The table below lists the densities of 7 crystals of space group Cmcm, calculated with PBE in VASP 6.6.1. You do not need a calculation for the mean atomic mass: it is determined by the formula alone.

| crystal | density (g/cm³) | mean atomic mass (u) |
|---|---|---|
| Os | 20.5 | 190.2 |
| PbSe | 7.9 | 143.1 |
| PbS | 7.2 | 119.6 |
| Ag | 10.0 | 107.9 |
| MoS2 | 4.9 | 53.4 |
| Sc | 3.0 | 45.0 |
| NaH | 1.3 | 12.0 |

As a tendency, a crystal with a higher density also has a higher mean atomic mass. Ag and PbSe go against this tendency. The density is 10.0 g/cm³ for Ag and 7.9 g/cm³ for PbSe, so it is higher for Ag, but the mean atomic mass of Ag is lower: 107.9 u compared with 143.1 u. PbSe is less dense than Ag although its atoms are heavier. The reason is that they take up more room, 30.18 Å³ per atom against 17.83 Å³, and density is the mean atomic mass divided by the volume per atom. The density ranges from 1.3 g/cm³ for NaH to 20.5 g/cm³ for Os.